### Calculated density of states near the Fermi level, mean nearest-neighbour distance, transverse speed of sound and Poisson's ratio for crystals of three elements

This table holds calculated density of states near the Fermi level, mean nearest-neighbour distance, transverse speed of sound and Poisson's ratio for 8 crystals of three elements. The method was PBEsol, and the program Quantum ESPRESSO 7.5.

```
crystal	DOS within 0.2 eV of the Fermi level (states/eV per atom)	mean nearest-neighbour distance (Å)	transverse speed of sound (km/s)	Poisson's ratio
SrAl2H2 (P-3m1)	0.1	1.9068	3.667	0.153
Ta3NbC4 (Cmmm)	0.3	2.2141	4.175	0.228
CoSiGe (half-Heusler)	0.4	2.3575	2.822	0.350
Al3NiCu2 (P-3m1)	0.2	2.4998	3.236	0.316
MgNi2Sn (Heusler)	0.5	2.6372	2.633	0.320
Al2CuAg (P2/m)	0.3	2.6637	2.376	0.357
HfInCu2 (Heusler)	0.3	2.7297	2.245	0.324
La3InC (Pm-3m)	0.7	2.7985	2.370	0.248
```

In general, the mean nearest-neighbour distance is smaller where the transverse speed of sound is higher. Against the tendency, Ta3NbC4 shows a higher transverse speed of sound than SrAl2H2 (4.175 km/s against 3.667 km/s) together with a larger mean nearest-neighbour distance (2.2141 Å against 1.9068 Å). The transverse speed of sound ranges from 2.245 km/s for HfInCu2 to 4.175 km/s for Ta3NbC4.